### Mean nearest-neighbour distance, minimum direct gap, effective electron mass and density of crystals of three elements

The numbers in this table are calculated, not measured: mean nearest-neighbour distance, minimum direct gap, effective electron mass and density for 11 crystals of three elements, from PBE runs in VASP 6.6.1.

| crystal | structure | mean nearest-neighbour distance (Å) | minimum direct gap (eV) | electron mass (mₑ) | density (g/cm³) |
|---|---|---|---|---|---|
| In4Si3O12 | I-43d | 1.755 | 1.1 | 0.28 | 5.0 |
| AlGaO3 | R-3c | 1.860 | 2.8 | 0.30 | 5.1 |
| LiBiO2 | P6_3/mmc | 1.949 | 2.3 | 0.41 | 5.9 |
| Zn3SO2 | Cmc2_1 | 2.071 | 1.2 | 0.15 | 4.9 |
| AlIn4N5 | R-3m | 2.277 | 0.4 | 0.09 | 7.6 |
| Sc2In3N5 | R-3m | 2.301 | 1.4 | 0.17 | 6.7 |
| Zn8Se3S5 | P3m1 | 2.384 | 1.3 | 0.14 | 4.5 |
| Al4SbAs3 | Pmm2 | 2.510 | 0.9 | 0.16 | 3.8 |
| Mn2PCl | R-3m | 2.514 | 1.0 | 0.81 | 4.1 |
| MgCd4Se5 | R3m | 2.657 | 0.7 | 0.08 | 4.9 |
| SrCaSi | Pnma | 3.120 | 0.4 | 0.21 | 2.8 |

- The density runs from 2.8 g/cm³ for SrCaSi up to 7.6 g/cm³ for AlIn4N5.
- Mean nearest-neighbour distance and density tend to move in opposite directions here: where the mean nearest-neighbour distance is larger, the density is mostly lower.
- Compare AlIn4N5 with In4Si3O12: mean nearest-neighbour distance is 2.277 Å and 1.755 Å, density is 7.6 g/cm³ and 5.0 g/cm³. So AlIn4N5 has the larger mean nearest-neighbour distance but the higher density.
- Among the crystals, 3 contain indium. Their mean density is 6.4 g/cm³, against 4.5 g/cm³ for the remaining ones.

The PBE volumes are usually a bit larger than measured ones, which means the densities are a bit too low.